# Maximum atomic spin moment and band gap across single layers

For 10 single layers the table gives maximum atomic spin moment and band gap, each value calculated at the r2SCAN level with VASP. The starting point is a set of structures relaxed with PBE, a different method from the one behind these results.

| crystal | max. spin moment of an atom (μB) | band gap (eV) |
|---|---|---|
| Zr2HfMoTe8 | 2.107 | 0.000 |
| V2SnS6 | 1.206 | 0.000 |
| FeTe | 2.642 | 0.000 |
| FeNiS2 | 2.944 | 0.000 |
| ZrTiVS6 | 1.167 | 0.000 |
| VRhGeSnTe6 | 1.951 | 0.166 |
| MnZnPCl | 4.397 | 0.411 |
| Cr3CoS4Br4 | 3.041 | 0.551 |
| MnSb2Te2Se2 | 4.320 | 0.765 |
| La2MnTe2Se2 | 4.450 | 1.547 |

MnZnPCl and La2MnTe2Se2 have nearly the same maximum atomic spin moment, 4.397 μB and 4.450 μB, yet their band gaps are clearly apart, at 0.411 eV and 1.547 eV. The maximum atomic spin moment and the band gap go the same way on the whole, in that the larger the one, the larger the other, as a rule rather than without fail. The tendency does not hold for every pair. FeNiS2 has the larger maximum atomic spin moment (2.944 μB against 1.951 μB for VRhGeSnTe6), yet its band gap of 0.000 eV is smaller than that of VRhGeSnTe6, at 0.166 eV. Of the crystals here, 3 contain manganese. Their mean band gap is 0.908 eV, against 0.102 eV for the others.